Here you find calculated lattice parameter a and maximum zone-centre phonon frequency without LO shift for 8 crystals of space group Pmmm that contain palladium. The method is MACE-MPA-0, and the program is MACE.

```
crystal       a (Å)  max. phonon at Γ, no LO shift (cm⁻¹)
Co2PdRuSi8   3.7544                                 360.4
CoPd3Si8     3.8535                                 333.0
Mn2Fe2Ni3Pd  3.6061                                 259.6
MnFeNiPd     3.6536                                 247.8
Ni3Pd        2.6137                                 242.8
Co3Pd3Mo2    3.6999                                 222.7
MnCoPd2      2.8173                                 200.8
FePd3        2.8015                                 200.5
```

Ni3Pd has the smallest lattice parameter a of all entries. CoPd3Si8 has the largest lattice parameter a. Compare the lattice parameter a and maximum zone-centre phonon frequency without LO shift columns. Mostly, where the lattice parameter a is larger, the maximum zone-centre phonon frequency without LO shift is higher too. Take Co3Pd3Mo2 and Mn2Fe2Ni3Pd. The lattice parameter a of Co3Pd3Mo2 is larger (3.6999 Å vs. 3.6061 Å), but its maximum zone-centre phonon frequency without LO shift is lower (222.7 cm⁻¹ vs. 259.6 cm⁻¹). This goes against the trend. There is a further exception. MnCoPd2 has a larger lattice parameter a than Ni3Pd, 2.8173 Å against 2.6137 Å. Its maximum zone-centre phonon frequency without LO shift, however, is lower. The values are 200.8 cm⁻¹ for MnCoPd2 and 242.8 cm⁻¹ for Ni3Pd.